Maximum shift of a host atom, defect formation energy and outward shift of the neighbours for a set of point defects in crystals that contain arsenic

The table below lists the maximum shift of a host atom, defect formation energy and outward shift of the neighbours of 17 point defects in crystals that contain arsenic, all calculated with PBEsol in VASP.

```
crystal     crystal structure                                                                      defect  max. shift of a host atom (Å)  defect formation energy (eV)  mean outward shift of neighbours (Å)
GaInAsP                   R3m                                                In vacancy, cell of 27 atoms                          0.573                         2.459                                  -0.5
GaIn5As5P                P3m1                                  As vacancy (site 3 of 5), cell of 35 atoms                          0.372                         2.290                                  -0.4
Al3SbAs2                I-4m2                                                As vacancy, cell of 29 atoms                          0.500                         3.843                                  -0.3
Al5As2P3                  R3m                                  As vacancy (site 2 of 2), cell of 29 atoms                          0.364                         3.591                                  -0.3
BaZn2As2               I4/mmm                                                As vacancy, cell of 24 atoms                          0.205                         1.894                                  -0.2
AlGa5As4P2                 Pm                                  As vacancy (site 2 of 4), cell of 23 atoms                          0.393                         2.957                                  -0.2
Ca2AuAs                  Immm  Au-on-Ca antisite, −3% biaxial strain in the (110) plane, cell of 32 atoms                          0.207                         2.168                                  -0.1
AlGaAsN                  P3m1                                         Al-on-Ga antisite, cell of 36 atoms                          0.037                        -0.638                                   0.0
RbZn4As3               P4/mmm                           Zn-on-As antisite (4-fold site), cell of 32 atoms                          0.165                         1.940                                   0.0
GaIn2As2P                P3m1                                          As-on-P antisite, cell of 24 atoms                          0.065                        -0.083                                   0.1
HfNi4As2             P4_2/mnm                                         Hf-on-Ni antisite, cell of 28 atoms                          0.228                         0.404                                   0.1
Mg4PbAs2P2             P4/mmm                           Pb-on-As antisite (8-fold site), cell of 36 atoms                          0.576                         2.041                                   0.1
RuAsP                  Pmn2_1                                         As-on-Ru antisite, cell of 24 atoms                          0.262                         4.040                                   0.1
GaInSbAs                 Pmm2                                         Sb-on-In antisite, cell of 32 atoms                          0.189                         1.346                                   0.1
In2SbAs                  P3m1                                         Sb-on-As antisite, cell of 36 atoms                          0.143                         0.190                                   0.1
GaIn2SbAs2               P3m1                           Sb-on-As antisite (site 2 of 4), cell of 36 atoms                          0.136                         0.373                                   0.1
KMnAs                  P4/nmm                                         As-on-Mn antisite, cell of 24 atoms                          0.231                         1.509                                   0.2
```

The maximum shift of a host atom ranges from 0.037 Å for the Al-on-Ga antisite in AlGaAsN up to 0.576 Å for the Pb-on-As antisite in Mg4PbAs2P2. If you plot the maximum shift of a host atom against the defect formation energy, most points follow a rising trend, so a higher defect formation energy usually means a larger maximum shift of a host atom.

Contrary to this tendency, the As-on-Ru antisite in RuAsP has a higher defect formation energy than the Pb-on-As antisite in Mg4PbAs2P2 (4.040 eV against 2.041 eV), while its maximum shift of a host atom is smaller (0.262 Å against 0.576 Å). For the 7 crystals in the table that contain phosphorus, the maximum shift of a host atom averages 0.372 Å. The other crystals have a mean maximum shift of a host atom of 0.204 Å.

Each defect is neutral, and its energy is given relative to atoms exchanged with the pure elements.